### Shear modulus and elastic constant C11 in crystals that contain lead

Below are 10 crystals that contain lead. For each, the table gives shear modulus and elastic constant C11, calculated with SevenNet-0 in SevenNet.

| crystal | shear modulus (GPa) | C11 (GPa) |
|---|---|---|
| CsKPbH6O6 (R3) | 7.49 | 34 |
| CsNaPb2F6 (R3) | 8.97 | 43 |
| NiCu2PbS4 (I-4) | 10.28 | 76 |
| Mg2Pb (antifluorite) | 13.61 | 47 |
| LaPbO (P4/nmm) | 15.09 | 87 |
| Pb3BPO3 (P6_3/mmc) | 20.55 | 111 |
| HfZn2PbO6 (R3) | 52.65 | 234 |
| BaPbO3 (cubic perovskite) | 61.45 | 204 |
| Ba4Sn3PbO12 (Im-3m) | 75.20 | 230 |
| TiSnPb2O6 (P4/mmm) | 84.34 | 277 |

Of all the crystals here, TiSnPb2O6 has the highest shear modulus. Its value is 84.34 GPa. The lowest shear modulus is that of CsKPbH6O6, 7.49 GPa. Shear modulus and elastic constant C11 tend to move together. Where the shear modulus is higher, the elastic constant C11 is mostly higher. Take Mg2Pb and NiCu2PbS4. Mg2Pb has the higher shear modulus, 13.61 GPa against 10.28 GPa. But its elastic constant C11 is lower, 47 GPa against 76 GPa. Split the table in two. The 7 crystals that contain oxygen average 45.25 GPa in shear modulus, the others 10.95 GPa.